### Results for crystals of space group Pmmm that contain tin, density of states near the Fermi level and lattice parameter a

Calculated here with r2SCAN in the unnamed plane-wave code: density of states near the Fermi level and lattice parameter a of 11 crystals of space group Pmmm that contain tin, one row per crystal. The mean atomic mass follows from the formula alone and is not an output of the runs.

\begin{tabular}{lrrr}
\hline
crystal & DOS within 0.2 eV of the Fermi level (states/eV per atom) & a (Å) & mean atomic mass (u) \\
\hline
NiAgPd4Sn2 & 0.44 & 3.90 & 103.7 \\
Sn3Sb & 0.53 & 4.30 & 119.5 \\
CuAgPdSn & 0.34 & 3.75 & 99.1 \\
CoNiPd4Sn2 & 0.32 & 3.92 & 97.6 \\
CoCuAgSn & 0.63 & 3.50 & 87.3 \\
NiCuPdSn & 0.41 & 3.76 & 86.8 \\
NiCuPd4Sn2 & 0.39 & 3.89 & 98.2 \\
NiCuAgSn & 0.41 & 3.47 & 87.2 \\
CuAgAuSn & 0.29 & 4.06 & 121.8 \\
NiAuPd4Sn2 & 0.46 & 3.92 & 114.8 \\
Ti2ZnSn & 0.68 & 2.94 & 70.0 \\
\hline
\end{tabular}

Crystals with a larger lattice parameter a tend to have a higher mean atomic mass as well, though not in every case. Not every pair follows the tendency. The lattice parameter a of CoNiPd4Sn2 is larger than that of CuAgPdSn (3.92 Å versus 3.75 Å), while its mean atomic mass of 97.6 u is lower than the 99.1 u of CuAgPdSn.

One more exception: NiCuPdSn has a larger lattice parameter a than CoCuAgSn (3.76 Å against 3.50 Å), and yet its mean atomic mass of 86.8 u is lower than CoCuAgSn's 87.3 u. Each step down the group increases the lattice parameter a, as the series NiCuPd4Sn2 3.89 Å, NiAgPd4Sn2 3.90 Å, NiAuPd4Sn2 3.92 Å shows. The largest lattice parameter a in the table belongs to Sn3Sb (4.30 Å), the smallest lattice parameter a to Ti2ZnSn (2.94 Å).